Formation energy, longitudinal speed of sound, shear modulus and transverse speed of sound of crystals that contain tellurium from calculation

Covered here: 9 crystals that contain tellurium, each with its formation energy, longitudinal speed of sound, shear modulus and transverse speed of sound as calculated by PBEsol in the unnamed code.

```
crystal        structure  formation energy (eV/atom)  longitudinal speed of sound (km/s)  shear modulus (GPa)  transverse speed of sound (km/s)
AlNi2AgTe4         I-42m                      -0.106                               3.605                   11                               1.4
Cd6Te3SeS2          P31m                      -0.462                               3.446                   14                               1.6
ZnCd3Te2S2          Cmm2                      -0.488                               3.726                   17                               1.8
CdCu2PbTeS3           Cm                      -0.265                               3.806                   18                               1.7
CuAgHgSiTe4          I-4                      -0.074                               3.423                   18                               1.7
Ga2CuAgTe2Se2         C2                      -0.308                               3.854                   22                               1.9
Al2Ga2GeSb2Te         C2                      -0.132                               4.374                   29                               2.5
Ga2GeTe            I-42d                      -0.160                               4.135                   30                               2.4
Ru2TeSe3            P2_1                      -0.425                               5.685                   94                               3.3
```

At 94 GPa, the shear modulus of Ru2TeSe3 is the highest listed. AlNi2AgTe4 sits at the other end with 11 GPa. In general, a higher transverse speed of sound goes with a higher shear modulus in this table. Consider ZnCd3Te2S2 and CdCu2PbTeS3. Although the transverse speed of sound of ZnCd3Te2S2 is higher (1.8 km/s against 1.7 km/s), its shear modulus is lower: 17 GPa against 18 GPa. Mean shear modulus: 43 GPa for the 3 crystals that contain selenium, 20 GPa for the others. Calculations like these say nothing about whether all the crystals can be made. Some of them exist only on paper.